This table holds calculated density, band gap, formation energy and maximum atomic spin moment for 7 crystals that contain strontium. The method is r2SCAN, and the program is the unnamed code.

| crystal | structure | density (g/cm³) | band gap (eV) | formation energy (eV/atom) | max. spin moment of an atom (μB) |
|---|---|---|---|---|---|
| BaSrFe6O8 | Immm | 4.831 | 0.0 | -1.672 | 3.331 |
| SrFeO2 | P4/mmm | 5.335 | 0.0 | -1.733 | 3.587 |
| Sr2LiRuO6 | I4/m | 5.292 | 0.0 | -2.076 | 0.615 |
| BaSr2Fe3O9 | P-3m1 | 5.971 | 0.0 | -2.248 | 3.357 |
| Ba2SrRuO6 | R-3 | 5.974 | 0.0 | -2.348 | 1.222 |
| Sr2HfRuO6 | P4/mmm | 7.054 | 0.0 | -2.791 | 1.143 |
| Sr3Ti2RuO9 | P4/mmm | 5.568 | 0.0 | -2.991 | 1.106 |

- Crystals with a higher formation energy mostly have a lower density.
- Ba2SrRuO6 and Sr3Ti2RuO9 go against this. Ba2SrRuO6 has the higher formation energy, -2.348 eV/atom to -2.991 eV/atom, while its density of 5.974 g/cm³ is higher than the 5.568 g/cm³ of Sr3Ti2RuO9.
- The density ranges from 4.831 g/cm³ for BaSrFe6O8 up to 7.054 g/cm³ for Sr2HfRuO6.